### Calculated mean nearest-neighbour distance and surface energy for films that contain rhenium

For 14 films that contain rhenium, the mean nearest-neighbour distance and surface energy were calculated with MACE-MPA-0 in MACE and collected in the table below.

```
crystal         crystal structure    film  mean nearest-neighbour distance (Å)  surface energy (J/m²)
HfRe2(10-10)             P6_3/mmc   4.5 Å                                 2.65                   2.72
VReB4(11-20)                P-6m2   8.6 Å                                 1.87                   2.78
ReMo4(100)                   C2/m   6.4 Å                                 2.60                   3.00
ReB2(10-10)              P6_3/mmc  10.0 Å                                 1.93                   2.60
AgReO4(001)                I4_1/a   5.8 Å                                 1.86                   0.21
ReW3(010)                    Immm   8.9 Å                                 2.68                   2.99
AlRe2B2(110)                 Cmmm   5.9 Å                                 2.04                   2.54
CoReP(010)                   Pnma   5.7 Å                                 2.22                   2.46
NbReGe4(100)                 C2/m   8.3 Å                                 2.67                   0.89
MgReN2(11-20)            P6_3/mmc   5.8 Å                                 2.03                   1.21
CoReSi2(001)                 P2_1   4.7 Å                                 2.38                   2.44
Sr2LiReO6(100)               I4/m   8.3 Å                                 1.97                   0.95
NbReSi(10-10)               P-62m  17.8 Å                                 2.53                   2.60
ReTe2(001)                   Pa-3   9.8 Å                                 2.65                   0.63
```

The surface energy of a crystal here gave no useful indication of its mean nearest-neighbour distance. The largest mean nearest-neighbour distance was calculated for ReW3(010), at 2.68 Å, and the smallest mean nearest-neighbour distance for AgReO4(001), at 1.86 Å.